Crystals of three elements compared by density and mean nearest-neighbour distance

For 9 crystals of three elements, the density and mean nearest-neighbour distance given here were calculated with rigid-ion Morse, using LAMMPS 22 Jul 2025. The column giving the mean atomic mass follows from the formula and therefore carries no computational uncertainty.

```
crystal  structure  mean atomic mass (u)  density (g/cm³)  mean nearest-neighbour distance (Å)
ZnCoO2          Cm                    39            5.500                               1.9661
MgZn2O3       Imm2                    34            4.759                               1.9660
Ca2GeO4      P-3m1                    31            3.626                               1.8762
Zr3SiO8       Pmmm                    36            5.716                               2.1168
MgZn3O4         Pm                    36            5.031                               1.9635
MnNi3O4       P2/m                    37            6.375                               2.1016
MgSnO3          Cm                    38            5.641                               2.0165
MgZnO2      Pmc2_1                    30            4.263                               1.9658
TiGeO4       I-4m2                    31            4.731                               1.8869
```

Taken as a whole, the data suggest that a larger mean nearest-neighbour distance is usually accompanied by a higher density. MgZn2O3 and MgZn3O4 illustrate that the relation is not strict: MgZn2O3 has the larger mean nearest-neighbour distance of the two (1.9660 Å against 1.9635 Å), yet the lower density (4.759 g/cm³ against 5.031 g/cm³).

The largest mean nearest-neighbour distance in the table belongs to Zr3SiO8 (2.1168 Å), the smallest to Ca2GeO4 (1.8762 Å). ZnCoO2 and MgZnO2 have nearly the same mean nearest-neighbour distance, 1.9661 Å and 1.9658 Å, yet differ clearly in density, with 5.500 g/cm³ against 4.263 g/cm³.